Density and volume per atom, calculated for crystals of three elements

Calculated values of density and volume per atom are given for 20 crystals of three elements. The calculations used PET-OMat-S+D3(BJ) in UPET. Mean atomic masses are taken from the formulae, not from the calculations.

\begin{tabular}{lrrrr}
\hline
crystal & structure & mean atomic mass (u) & density (g/cm³) & volume per atom (Å³) \\
\hline
ScB5N6 & P-62m & 15.3 & 2.71 & 9.3 \\
LiGaS2 & I-42d & 35.2 & 3.00 & 19.5 \\
Mg4Se3S & P-43m & 45.8 & 3.05 & 24.9 \\
Si2GeO6 & C2 & 25.0 & 3.20 & 13.0 \\
SnSiO4 & C2 & 35.1 & 3.32 & 17.6 \\
CsK2Sb & Heusler & 83.2 & 3.52 & 39.3 \\
NbVO5 & Cm & 32.0 & 3.93 & 13.5 \\
CuScO2 & P6\_3/mmc & 35.1 & 4.58 & 12.7 \\
Zn8Se3S5 & P3m1 & 57.5 & 4.63 & 20.6 \\
Ga2CdSe4 & I-4 & 81.1 & 5.27 & 25.6 \\
NaGaTe2 & I4/mcm & 87.0 & 5.30 & 27.2 \\
SiSnC2 & P6\_3mc & 42.7 & 5.42 & 13.1 \\
HfSnSe4 & I-4 & 102.2 & 5.70 & 29.8 \\
Mg2Hg3Te5 & Imm2 & 128.8 & 6.25 & 34.2 \\
Ga3InN4 & R3m & 47.5 & 6.29 & 12.5 \\
FeTeS & Pmn2\_1 & 71.8 & 7.12 & 16.8 \\
ScAuGe & half-Heusler & 104.9 & 8.73 & 20.0 \\
W4Se5S3 & Cm & 102.2 & 8.89 & 19.1 \\
W2Se3S & Pmm2 & 106.1 & 9.08 & 19.4 \\
W2TeSe3 & P-6m2 & 122.0 & 9.64 & 21.0 \\
\hline
\end{tabular}

As a tendency, a larger volume per atom goes with a higher mean atomic mass. For Mg4Se3S and W4Se5S3 the order is different: Mg4Se3S has the larger volume per atom (24.9 Å³ versus 19.1 Å³), while its mean atomic mass (45.8 u) is lower than that of W4Se5S3 (102.2 u). CsK2Sb and W2TeSe3 also run against the tendency. The volume per atom of CsK2Sb is larger (39.3 Å³ versus 21.0 Å³), but its mean atomic mass is lower than that of W2TeSe3 (83.2 u versus 122.0 u). A similar volume per atom does not mean a similar mean atomic mass. For LiGaS2 and W2Se3S the volume per atom is 19.5 Å³ and 19.4 Å³, but the mean atomic mass is 35.2 u and 106.1 u.